## Computed outward shift of the neighbours, defect formation energy and maximum shift of a host atom for a set of point defects in crystals that contain silicon

We calculated the outward shift of the neighbours, defect formation energy and maximum shift of a host atom of 10 point defects in crystals that contain silicon with MACE-MPA-0, using MACE, and collect the results in the table below.

| crystal | crystal structure | defect | mean outward shift of neighbours (Å) | defect formation energy (eV) | max. shift of a host atom (Å) |
|---|---|---|---|---|---|
| Si3GeC2 | C2 | C-on-Ge antisite, cell of 36 atoms | -0.35 | -1.5 | 0.41 |
| Si2GeSn | P-4m2 | Ge-on-Si antisite, cell of 32 atoms | 0.05 | -0.1 | 0.05 |
| TaSiC2 | P3m1 | Si-on-Ta antisite (site 1 of 3), cell of 36 atoms | -0.21 | 0.3 | 0.23 |
| Rh3Si2 | P-3m1 | Si-on-Rh antisite (11-fold site), cell of 30 atoms | 0.00 | 1.1 | 0.13 |
| SiGe | Cm | Ge vacancy (site 4 of 6), cell of 35 atoms | -0.28 | 2.3 | 0.41 |
| Si3Sn | P-4m2 | Sn vacancy, +1.6% biaxial strain in the (001) plane, cell of 31 atoms | -0.44 | 2.8 | 0.51 |
| BaSi2 | Pnma | Ba vacancy (9-fold site), cell of 23 atoms | 0.02 | 3.0 | 0.21 |
| SiGeO4 | P-42_1m | Ge-on-Si antisite, cell of 24 atoms | 0.07 | 3.1 | 0.09 |
| ZrTaNb2Si8 | C222 | Nb vacancy, cell of 35 atoms | -0.04 | 3.7 | 0.14 |
| Si5GeN8 | R-3m | N vacancy (next to 1 Ge and 3 Si), cell of 27 atoms | -0.03 | 4.1 | 0.52 |

In general, the outward shift of the neighbours decreases as the maximum shift of a host atom increases, so that a larger maximum shift of a host atom mostly goes with a smaller outward shift of the neighbours. This trend is not without exceptions. The N vacancy in Si5GeN8 has a larger maximum shift of a host atom than the C-on-Ge antisite in Si3GeC2 (0.52 Å against 0.41 Å), yet its outward shift of the neighbours is larger (-0.03 Å against -0.35 Å). Values of the maximum shift of a host atom span the interval between 0.05 Å, found for the Ge-on-Si antisite in Si2GeSn, and 0.52 Å, found for the N vacancy in Si5GeN8. Only neutral defects are considered here, and the energies assume that atoms are exchanged with the pure elements.